Listed below are the calculated maximum zone-centre phonon frequency without LO shift and bulk modulus of 10 crystals that contain molybdenum. The calculations were done with PET-MAD-S 1.6 in UPET 0.3.1.

| crystal | max. phonon at Γ, no LO shift (cm⁻¹) | bulk modulus (GPa) |
|---|---|---|
| TiMoN2 (Pnnm) | 541.28 | 254.4 |
| Ti4MoC5 (R-3m) | 686.19 | 249.6 |
| Mo4Ge3Sn (R3m) | 305.55 | 126.6 |
| NbRuMoC (P-6m2) | 639.57 | 259.6 |
| Nb2Mo2P3C (P3m1) | 513.76 | 199.5 |
| TaNbMo2 (P2/m) | 202.01 | 154.3 |
| MoGeS4 (Imma) | 395.14 | 53.5 |
| ZrMoSi2 (R-3m) | 365.22 | 136.0 |
| W2MoSi5Ge (I4mm) | 439.83 | 192.8 |
| ReMoO6 (P4/mmm) | 809.87 | 228.7 |

In most cases, a higher bulk modulus goes together with a higher maximum zone-centre phonon frequency without LO shift. A comparison of TaNbMo2 with MoGeS4 runs against this tendency: TaNbMo2 has a higher bulk modulus (154.3 GPa against 53.5 GPa), and yet its maximum zone-centre phonon frequency without LO shift, 202.01 cm⁻¹, is lower than the 395.14 cm⁻¹ of MoGeS4. Here, too, the tendency does not hold for TiMoN2 compared with ReMoO6. With 254.4 GPa, TiMoN2 has the higher bulk modulus of the two (against 228.7 GPa for ReMoO6), but its maximum zone-centre phonon frequency without LO shift, 541.28 cm⁻¹, is lower than that of ReMoO6, 809.87 cm⁻¹. The bulk modulus is highest for NbRuMoC (259.6 GPa) and lowest for MoGeS4 (53.5 GPa).